### Crystals that contain silicon: formation energy, volume per atom and density

PBEsol calculations performed in Quantum ESPRESSO provide the formation energy, volume per atom and density of the 13 crystals that contain silicon collected here. The mean atomic mass listed in the table is obtained from the formula and does not depend on the calculations.

```
crystal     structure  formation energy (eV/atom)  mean atomic mass (u)  volume per atom (Å³)  density (g/cm³)
TaWSi3Ge           Cm                       -0.39                    87                 14.21            10.16
WMoSi4       I4_1/amd                       -0.53                    65                 13.30             8.16
Hf3Si3N8           C2                       -1.34                    52                 11.59             7.49
HfMo2SiO8         I-4                       -2.40                    44                  9.87             7.38
Zr6SiSnB        P-62c                       -0.58                    78                 19.23             6.76
ZrHf2Si3N8         P1                       -1.29                    46                 11.58             6.60
Cu2HgSiTe4      I-42m                       -0.06                   108                 27.53             6.53
Zn2SiGeN4          Pc                       -0.62                    36                 10.79             5.53
Si5Ge3PbC3       P3m1                        0.14                    50                 15.47             5.38
ZrTi2VSi4        Pmmm                       -0.53                    44                 14.58             4.99
Si4GeSnO12         C2                       -2.41                    28                 13.49             3.39
Si9Sn             R3m                        0.07                    37                 21.25             2.90
Si3GeO8            C2                       -2.57                    24                 14.65             2.69
```

The density ranges from 2.69 g/cm³ for Si3GeO8 to 10.16 g/cm³ for TaWSi3Ge. Density and mean atomic mass are positively correlated in this set: crystals whose density is higher mostly have a higher mean atomic mass. Compared with Cu2HgSiTe4, Hf3Si3N8 combines a higher density (7.49 g/cm³ versus 6.53 g/cm³) with a lower mean atomic mass (52 u versus 108 u), contrary to the tendency stated above. That Cu2HgSiTe4 is less dense than Hf3Si3N8 while having heavier atoms is explained by the greater room its atoms occupy, with a volume per atom of 27.53 Å³ against 11.59 Å³. Density is mean atomic mass divided by volume per atom, so this is the whole explanation. HfMo2SiO8 and Si5Ge3PbC3 form another such case. With 7.38 g/cm³, HfMo2SiO8 has a higher density than Si5Ge3PbC3 with 5.38 g/cm³, but its mean atomic mass is lower, at 44 u against 50 u. The volume per atom is 15.47 Å³ for Si5Ge3PbC3 and 9.87 Å³ for HfMo2SiO8. This difference is sufficient to make Si5Ge3PbC3 the less dense crystal even though its atoms are heavier, as density is the ratio of mean atomic mass to volume per atom.

Not all of these crystals are necessarily makeable, and calculations of this kind do not decide the matter. Some exist only on paper.